Formation energy and lattice parameter a of crystals with the half-Heusler structure, calculated values

The table below gives the formation energy and lattice parameter a of 6 crystals with the half-Heusler structure, as calculated with PBEsol+D3(BJ) in GPAW 26.7.0.

```
crystal  formation energy (eV/atom)  a (Å)
LiAlC                         -0.15  4.863
LiGaC                          0.09  4.938
LiInC                          0.35  5.298
LiTlC                          0.71  5.446
LiAlSi                        -0.22  5.843
NaAlSi                         0.07  6.166
```

The values of the lattice parameter a and those of the formation energy vary independently of one another, as far as this table shows. Of the crystals in the table, LiTlC has the highest formation energy, at 0.71 eV/atom, and LiAlSi the lowest, at -0.22 eV/atom.